This table holds minimum direct gaps for 10 crystals of space group P3m1. The values come from mBJ calculations in VASP 6.6.1. Crystal structures come from a prior relaxation with PBE. Mean atomic mass comes from the formula, not from the calculations.

\begin{tabular}{lrr}
\hline
crystal & mean atomic mass (u) & minimum direct gap (eV) \\
\hline
ZnHgS2 & 82.5 & 1.588 \\
ScInN2 & 46.9 & 2.376 \\
MgZn5S6 & 45.3 & 3.705 \\
ScGaN2 & 35.7 & 3.376 \\
SiC & 20.0 & 3.865 \\
ScAlN2 & 25.0 & 4.144 \\
Cd4Hg2Se5S & 106.5 & 0.920 \\
YAlInN3 & 45.5 & 2.812 \\
Mg2ZnAsP & 44.0 & 1.741 \\
TiSi5C6 & 21.7 & 1.784 \\
\hline
\end{tabular}

ScAlN2 has the largest minimum direct gap in the table (4.144 eV), and Cd4Hg2Se5S has the smallest (0.920 eV). Crystals with a higher mean atomic mass mostly have a smaller minimum direct gap.

One exception: MgZn5S6 has a higher mean atomic mass than TiSi5C6 (45.3 u against 21.7 u), while its minimum direct gap is larger (3.705 eV against 1.784 eV). Averaged over the 3 crystals that contain scandium, the minimum direct gap is 3.299 eV. The remaining crystals average 2.345 eV. Moving one element down its group gives ScAlN2 4.144 eV, ScGaN2 3.376 eV, ScInN2 2.376 eV. The minimum direct gap falls throughout.